Formation energy and maximum zone-centre phonon frequency without LO shift of crystals that contain carbon

I calculated the formation energy and maximum zone-centre phonon frequency without LO shift of 10 crystals that contain carbon with PET-OMat-S, using UPET, and collect the results in the table below.

```
crystal     structure  formation energy (eV/atom)  max. phonon at Γ, no LO shift (cm⁻¹)
Zr4Nb2C3N3       P3m1                      -1.210                                611.02
Mg4CBr4        I4/mmm                      -0.748                                464.69
Ta3NbC4          Cmmm                      -0.615                                656.93
Ti4ZnPbC2       P-6m2                      -0.586                                620.73
HfVCr4C4         C2/m                      -0.240                                709.65
ZrTiWC          P-6m2                      -0.221                                613.02
HfNbC2          P-6m2                      -0.156                                649.37
ZrSi4C5           R3m                      -0.109                                878.11
Si7C5              Cm                       0.463                               1478.15
Si2Pb3C3         P3m1                       0.882                               1085.60
```

I find the highest formation energy for Si2Pb3C3 (0.882 eV/atom) and the lowest formation energy for Zr4Nb2C3N3 (-1.210 eV/atom). As a rule, though not without exception, a crystal with a higher maximum zone-centre phonon frequency without LO shift also has a higher formation energy here. An exception is Ta3NbC4: its maximum zone-centre phonon frequency without LO shift of 656.93 cm⁻¹ is higher than that of ZrTiWC (613.02 cm⁻¹), but its formation energy is lower, -0.615 eV/atom compared with -0.221 eV/atom. A similar maximum zone-centre phonon frequency without LO shift does not imply a similar formation energy here. The maximum zone-centre phonon frequency without LO shift of Zr4Nb2C3N3 is 611.02 cm⁻¹ and that of ZrTiWC is 613.02 cm⁻¹, but their formation energies are -1.210 eV/atom and -0.221 eV/atom. Averaged over the 3 crystals that contain silicon, the formation energy is 0.412 eV/atom. For the other crystals the mean is -0.539 eV/atom.

The calculations do not indicate which of these crystals can be synthesized, and some of them are purely hypothetical.